# Volume per atom and density of states near the Fermi level of crystals that contain antimony

We calculated the volume per atom and density of states near the Fermi level of 9 crystals that contain antimony with PBEsol, using VASP, and collect the values below.

```
crystal     structure  volume per atom (Å³)  DOS within 0.2 eV of the Fermi level (states/eV per atom)
Mg4PbSb2P2     P4/mmm                26.392                                                      0.600
Ru3Sb4           C2/m                19.547                                                      0.574
AlGaAuSb3        Imm2                28.715                                                      0.379
CoSbS3           P4mm                18.586                                                      0.746
AlGa2Sb3         C2/m                22.638                                                      0.348
GaCoCuSb       Pmc2_1                15.143                                                      0.336
In2Au2SnSb      P-4m2                24.358                                                      0.397
BaSb2          P6/mmm                34.920                                                      0.548
LaPdSb2        P4/nmm                24.835                                                      0.667
```

The density of states near the Fermi level and the volume per atom show no clear relation in this table.